## Table of single layers that contain sulfur with ionisation energy and electron affinity

The table below lists the ionisation energy and electron affinity of 6 single layers that contain sulfur, all calculated with rev-vdW-DF2 in VASP. The crystal structures were relaxed beforehand with r2SCAN, not with the method used for these values.

\begin{tabular}{lrr}
\hline
crystal & ionisation energy (eV) & electron affinity (eV) \\
\hline
HfTeS & 5.0 & 5.02 \\
Hf4Te3SeS4 & 5.2 & 5.02 \\
Hf2TeSeS2 & 5.6 & 5.08 \\
Hf4TeSe3S4 & 5.7 & 5.15 \\
GeBiSbS4 & 5.9 & 5.23 \\
HfSeS & 6.0 & 5.16 \\
\hline
\end{tabular}

Looking down the columns, crystals with a larger electron affinity usually also show a higher ionisation energy. Compare GeBiSbS4 with HfSeS. Although GeBiSbS4 has the larger electron affinity, 5.23 eV against 5.16 eV, its ionisation energy of 5.9 eV is lower than that of HfSeS, 6.0 eV. Of all the entries, HfTeS has the lowest ionisation energy (5.0 eV), while HfSeS has the highest (6.0 eV).